# Crystals that contain platinum: formation energy, density and volume per atom

A table of 11 crystals that contain platinum is given below, with the formation energy, density and volume per atom of each. These quantities were computed with PBE, and VASP was used for the calculations.

<table>
<tr><th>crystal</th><th>formation energy (eV/atom)</th><th>density (g/cm³)</th><th>volume per atom (Å³)</th></tr>
<tr><td>MgZnPt6O8 (Pm-3)</td><td>-0.6187</td><td>11.94</td><td>12.06</td></tr>
<tr><td>NiPt3Si4 (I4mm)</td><td>-0.5435</td><td>11.12</td><td>14.12</td></tr>
<tr><td>CoPt7Si8 (Pm)</td><td>-0.6615</td><td>11.50</td><td>14.88</td></tr>
<tr><td>Al6CoPt (P-6m2)</td><td>-0.4392</td><td>5.70</td><td>15.13</td></tr>
<tr><td>NiPdPt2Ge4 (P2_1)</td><td>-0.4170</td><td>10.90</td><td>16.10</td></tr>
<tr><td>AuPt3 (Cu3Au type)</td><td>0.0551</td><td>20.12</td><td>16.14</td></tr>
<tr><td>PdPt3Ge4 (Pm)</td><td>-0.4813</td><td>12.10</td><td>16.85</td></tr>
<tr><td>TlPt5As (P4/mmm)</td><td>-0.1256</td><td>17.33</td><td>17.18</td></tr>
<tr><td>In2Pt8Sb (P4/mmm)</td><td>-0.3513</td><td>16.54</td><td>17.46</td></tr>
<tr><td>In3Pt3Sn2 (Pmm2)</td><td>-0.2312</td><td>10.34</td><td>23.44</td></tr>
<tr><td>PtTeS (F-43m)</td><td>-0.3579</td><td>7.59</td><td>25.86</td></tr>
</table>

The largest volume per atom in the table is found for PtTeS (25.86 Å³), and the smallest volume per atom for MgZnPt6O8 (12.06 Å³). As a rule, crystals with a higher formation energy are seen to have a larger volume per atom as well, although there are exceptions.

The trend does not hold everywhere. Compared with PtTeS, AuPt3 has a higher formation energy (0.0551 eV/atom against -0.3579 eV/atom), but its volume per atom is smaller (16.14 Å³ against 25.86 Å³). The formation energy of In2Pt8Sb (-0.3513 eV/atom) is close to that of PtTeS (-0.3579 eV/atom). Their volume per atom, however, differs clearly, with 17.46 Å³ for In2Pt8Sb against 25.86 Å³ for PtTeS.